### Computed bulk modulus, Debye temperature and mean nearest-neighbour distance for crystals of space group Imm2 that contain selenium

The table lists the bulk modulus, Debye temperature and mean nearest-neighbour distance of 10 crystals of space group Imm2 that contain selenium, calculated with PBEsol in VASP 6.6.1.

| crystal | bulk modulus (GPa) | elastic Debye temperature (K) | mean nearest-neighbour distance (Å) |
|---|---|---|---|
| Mg3SeS2 | 55 | 304.69 | 2.46 |
| CdHg4Se5 | 52 | 151.75 | 2.65 |
| Cd3SeS2 | 58 | 205.10 | 2.54 |
| Cd2HgSeS2 | 58 | 186.04 | 2.55 |
| Zn3TeSeS | 63 | 272.16 | 2.43 |
| Cd3TeSeS | 51 | 180.74 | 2.63 |
| In2Se3 | 25 | 170.33 | 2.57 |
| Zn3Te2Se | 55 | 237.93 | 2.51 |
| Zn3CdHgSe5 | 60 | 216.27 | 2.49 |
| ZnCd2Se3 | 56 | 206.99 | 2.51 |

The bulk modulus broadly decreases as the mean nearest-neighbour distance increases across the table. One departure from this trend concerns Cd3SeS2 and Mg3SeS2. Although the mean nearest-neighbour distance of Cd3SeS2 is larger (2.54 Å versus 2.46 Å), its bulk modulus is higher (58 GPa versus 55 GPa). Cd2HgSeS2 and Zn3Te2Se also break the trend: the mean nearest-neighbour distance of Cd2HgSeS2 is larger, at 2.55 Å compared with 2.51 Å, yet its bulk modulus is higher, at 58 GPa compared with 55 GPa. Zn3TeSeS has the highest bulk modulus in the table, at 63 GPa, and In2Se3 the lowest, at 25 GPa.